Effective electron mass and effective hole mass of crystals of three elements

Ran 8 crystals of three elements in VASP with r2SCAN. The table lists the resulting effective electron mass and effective hole mass. Crystal structures: relaxed with PBE first. The values here were calculated on those. Mean atomic mass is not a calculated result. It follows from the formula.

| crystal | structure | electron mass (mₑ) | mean atomic mass (u) | hole mass (mₑ) |
|---|---|---|---|---|
| K5Br4Cl | I4/mmm | 0.4 | 55.06 | 1.797 |
| YTaO4 | I4_1md | 1.1 | 55.64 | 2.136 |
| TiSiC2 | P3m1 | 0.9 | 24.99 | 0.727 |
| TiSn3S8 | R-3m | 0.6 | 55.04 | 0.981 |
| Sc4InN5 | C2/m | 0.4 | 36.47 | 0.530 |
| SnSiO4 | C2 | 0.6 | 35.13 | 2.032 |
| AlGa4P5 | R3m | 0.3 | 46.07 | 0.245 |
| GaAlN2 | P-4m2 | 0.2 | 31.18 | 0.547 |

Largest value of effective electron mass is for YTaO4 (1.1 mₑ). Smallest is for GaAlN2 (0.2 mₑ). Effective hole mass and effective electron mass tend to rise together here. There are exceptions. K5Br4Cl is an exception with respect to TiSiC2. Its effective hole mass is larger (1.797 mₑ against 0.727 mₑ), but its effective electron mass is smaller (0.4 mₑ against 0.9 mₑ).